### Calculated effective hole mass, density and mean nearest-neighbour distance of crystals of 5 elements

The 13 crystals of 5 elements in the table are listed with their effective hole mass, density and mean nearest-neighbour distance. These were obtained from calculations with SCAN in VASP 6.6.1.

| crystal | structure | hole mass (mₑ) | density (g/cm³) | mean nearest-neighbour distance (Å) |
|---|---|---|---|---|
| ZrHfTiGeO8 | I-4 | 2.1 | 6.83 | 1.87 |
| BaWMoPbO8 | I-4 | 2.8 | 6.66 | 1.93 |
| NaLiTaNbO6 | R3 | 2.4 | 5.84 | 1.97 |
| La2HSeSF | P3m1 | 1.4 | 5.77 | 2.62 |
| AlGaCuAgTe4 | I-4 | 0.1 | 5.67 | 2.60 |
| Mg2BeCd2HgTe6 | Pm | 0.3 | 5.40 | 2.68 |
| La6Ag2SiGeS14 | P3 | 1.2 | 4.79 | 2.45 |
| Mg2BeCd2HgS6 | Pm | 0.5 | 4.20 | 2.35 |
| TiGeSn2Se4S4 | C2 | 0.8 | 3.93 | 2.32 |
| SiGeSn2Se4S4 | C2 | 0.8 | 3.91 | 2.27 |
| RbZn2BO3F2 | R32 | 2.0 | 3.65 | 1.77 |
| RbZn2BBr2O3 | R32 | 2.1 | 3.46 | 1.95 |
| RbZn2BCl2O3 | R32 | 2.0 | 2.97 | 1.91 |

The effective hole mass ranges from 0.1 mₑ for AlGaCuAgTe4 to 2.8 mₑ for BaWMoPbO8. Crystals with a larger mean nearest-neighbour distance mostly have a smaller effective hole mass. NaLiTaNbO6 and RbZn2BO3F2 run against this tendency. NaLiTaNbO6 has the larger mean nearest-neighbour distance, 1.97 Å against 1.77 Å, but its effective hole mass, 2.4 mₑ, is larger than the 2.0 mₑ of RbZn2BO3F2.